The surface energy and mean nearest-neighbour distance of 10 films with (10-10) faces that contain copper were computed with MACE-MPA-0. MACE was used for all runs, and the table shows the results.

| crystal | crystal structure | film | surface energy (J/m²) | mean nearest-neighbour distance (Å) |
|---|---|---|---|---|
| CoCu(10-10) | P-3m1 | 4.4 Å | 1.785 | 2.433 |
| Cu(10-10) | P6_3/mmc | 8.9 Å | 1.296 | 2.536 |
| Ni6Cu2AuSn3(10-10) | P-3m1 | 7.3 Å | 1.187 | 2.515 |
| NiCu2Ag(10-10) | P-3m1 | 4.6 Å | 1.035 | 2.476 |
| ZnCu(10-10) | R-3m | 3.8 Å | 0.996 | 2.517 |
| Cu3Ge(10-10) | P6_3/mmc | 13.6 Å | 0.863 | 2.576 |
| TiCuSb(10-10) | P6_3/mmc | 7.8 Å | 0.816 | 2.684 |
| CuSn(10-10) | NiAs type | 14.3 Å | 0.634 | 2.618 |
| NiCuSb2(10-10) | P-3m1 | 14.0 Å | 0.568 | 2.570 |
| BaCu(10-10) | P6_3/mmc | 11.6 Å | 0.463 | 2.880 |

The largest mean nearest-neighbour distance belongs to BaCu(10-10), at 2.880 Å. The smallest belongs to CoCu(10-10), at 2.433 Å. As a tendency, the surface energy is lower in crystals whose mean nearest-neighbour distance is larger. An exception to the trend: Cu(10-10) has a larger mean nearest-neighbour distance than NiCu2Ag(10-10) (2.536 Å against 2.476 Å), but a higher surface energy (1.296 J/m² against 1.035 J/m²).